## Calculated longitudinal speed of sound, elastic constant C11 and Young's modulus of crystals of two elements

The table below lists the longitudinal speed of sound, elastic constant C11 and Young's modulus of 10 crystals of two elements. I calculate all values with r2SCAN in VASP 6.6.1.

```
crystal     structure  longitudinal speed of sound (km/s)  C11 (GPa)  Young's modulus (GPa)
K2S      antifluorite                               4.289       35.0                     25
CdTe         wurtzite                               3.220       59.2                     37
CdS       zinc blende                               4.210       73.4                     47
Au4W             I4/m                               3.484      229.5                     87
MgAu        CsCl type                               3.618      112.9                     89
SiGe            I-4m2                               6.596      179.2                    152
BeS       zinc blende                               8.930      162.1                    167
Si3C             P3m1                               8.993      184.5                    186
WO3            P4/nmm                               6.614      361.6                    248
TaN         NiAs type                               6.450      546.0                    518
```

CdTe has the lowest longitudinal speed of sound, 3.220 km/s, and Si3C the highest, 8.993 km/s. I see a tendency for the Young's modulus to be higher in crystals whose longitudinal speed of sound is higher. Compare K2S with Au4W. The longitudinal speed of sound is 4.289 km/s for K2S and 3.484 km/s for Au4W. The Young's modulus is 25 GPa and 87 GPa. So K2S has the higher longitudinal speed of sound and yet the lower Young's modulus. One more counterexample involves TaN and BeS. For TaN the longitudinal speed of sound is 6.450 km/s, and for BeS it is 8.930 km/s, so BeS has the higher longitudinal speed of sound, but the Young's modulus of BeS (167 GPa) is lower than that of TaN (518 GPa).